We use UPET with PET-MAD-S 1.6 to calculate the Young's modulus and Debye temperature of 15 crystals that contain tin. The table shows the results.

| crystal | Young's modulus (GPa) | elastic Debye temperature (K) |
|---|---|---|
| ZnSnTe2 (P4/mmm) | 69 | 223.1 |
| AuSn3 (Cu3Au type) | 28 | 119.0 |
| KAgSnF6 (F-43m) | 26 | 200.7 |
| Ca2Sn5Pb (Pmmm) | 40 | 165.8 |
| Pd2SiSn (Pmn2_1) | 123 | 299.2 |
| Si2Ge3Sn (P3m1) | 93 | 327.0 |
| Ba3TiSn2O9 (P-3m1) | 263 | 547.0 |
| Si4SnC5 (I-4m2) | 361 | 872.3 |
| Si5Sn3 (P-43m) | 92 | 337.2 |
| CuAu2Sn (P4mm) | 44 | 139.4 |
| SrSn2 (P4_332) | 15 | 102.8 |
| Zn2GeSnN4 (Pc) | 215 | 521.5 |
| Sn4TeSe2S5 (Cm) | 60 | 243.1 |
| Si4SnC5 (I-4) | 374 | 891.5 |
| Cd2Sn2Te3Se (C2/m) | 57 | 196.6 |

The highest Young's modulus we find is that of Si4SnC5 (I-4), 374 GPa, and the lowest Young's modulus is that of SrSn2, 15 GPa. As a rule, the table shows a higher Debye temperature for crystals whose Young's modulus is higher. The trend breaks for CuAu2Sn and KAgSnF6. Although the Young's modulus of CuAu2Sn is higher (44 GPa, compared with 26 GPa for KAgSnF6), the Debye temperature of CuAu2Sn is lower (139.4 K, compared with 200.7 K). For the Young's modulus, we find a mean of 209 GPa among the 5 crystals that contain silicon and a mean of 82 GPa among the others.

These calculations cannot tell whether every crystal here can actually be made. Some exist only on paper.